The table gives density and mean nearest-neighbour distance of 10 crystals that contain titanium. These are calculated values, obtained with PET-OMAD-S in UPET 0.3.1. Mean atomic mass is included for reference. It is derived from the formula alone.

```json
[
  {"crystal": "Ti2SiO6", "structure": "C2", "density (g/cm³)": 2.305, "mean nearest-neighbour distance (Å)": 1.7057, "mean atomic mass (u)": 24},
  {"crystal": "Hf4Ti2C3N3", "structure": "Pm", "density (g/cm³)": 11.037, "mean nearest-neighbour distance (Å)": 2.1951, "mean atomic mass (u)": 74},
  {"crystal": "TiMo7", "structure": "C2/m", "density (g/cm³)": 9.773, "mean nearest-neighbour distance (Å)": 2.6938, "mean atomic mass (u)": 90},
  {"crystal": "HfTi2TaN4", "structure": "P3m1", "density (g/cm³)": 10.509, "mean nearest-neighbour distance (Å)": 2.1483, "mean atomic mass (u)": 64},
  {"crystal": "Ti2TaPd3Ge3", "structure": "Amm2", "density (g/cm³)": 9.810, "mean nearest-neighbour distance (Å)": 2.5388, "mean atomic mass (u)": 90},
  {"crystal": "Ba2TiNbO6", "structure": "P4/mmm", "density (g/cm³)": 6.479, "mean nearest-neighbour distance (Å)": 2.1687, "mean atomic mass (u)": 51},
  {"crystal": "TiNb3Al2C2", "structure": "P-3m1", "density (g/cm³)": 5.945, "mean nearest-neighbour distance (Å)": 2.3221, "mean atomic mass (u)": 51},
  {"crystal": "ZrTiSi4", "structure": "P-1", "density (g/cm³)": 4.575, "mean nearest-neighbour distance (Å)": 2.5053, "mean atomic mass (u)": 42},
  {"crystal": "Ti3Al4Pt", "structure": "Pm", "density (g/cm³)": 6.065, "mean nearest-neighbour distance (Å)": 2.6748, "mean atomic mass (u)": 56},
  {"crystal": "Ti3Ta3Cu2Ru4", "structure": "P-3m1", "density (g/cm³)": 11.475, "mean nearest-neighbour distance (Å)": 2.6332, "mean atomic mass (u)": 101}
]
```

The trend is positive. Crystals whose mean atomic mass is higher usually show a higher density. An exception: TiMo7 has a higher mean atomic mass than HfTi2TaN4 (90 u, 64 u), but a lower density (9.773 g/cm³, 10.509 g/cm³). The volume per atom of TiMo7 is 15.3 Å³. For HfTi2TaN4 it is 10.1 Å³. This is why TiMo7 is less dense, even with heavier atoms. Density equals mean atomic mass divided by volume per atom. Grouped by whether they contain tantalum: mean density is 10.598 g/cm³ for the 3 that do and 6.597 g/cm³ for those that do not.